This brief covers 11 crystals of three elements. The densities of states near the Fermi level in the table come from my PBEsol calculations in FLEUR. I used structures that had already been relaxed with r2SCAN. The column for mean atomic mass is derived from each formula, not computed.

| crystal | mean atomic mass (u) | DOS within 0.2 eV of the Fermi level (states/eV per atom) |
|---|---|---|
| ZrTa3C4 (C2/m) | 85 | 0.301 |
| PdPtSi2 (Pmc2_1) | 89 | 0.247 |
| TlCu2Se2 (I4/mmm) | 98 | 0.467 |
| NbAl5Ni4 (P4/mmm) | 46 | 0.385 |
| AgWO3 (cubic perovskite) | 68 | 0.230 |
| In2AgAu2 (P-3m1) | 146 | 0.268 |
| Ti3VC4 (I4/mmm) | 30 | 0.323 |
| RuMoGe2 (P2_1) | 86 | 0.664 |
| TiWSi4 (Cmmm) | 57 | 0.372 |
| NbAl5Ir2 (I4/mmm) | 77 | 0.132 |
| TiIrSi (P-62m) | 89 | 0.668 |

For density of states near the Fermi level, the range runs from 0.132 states/eV per atom for NbAl5Ir2 up to 0.668 states/eV per atom for TiIrSi. There is no evident trend connecting the density of states near the Fermi level with the mean atomic mass in these data.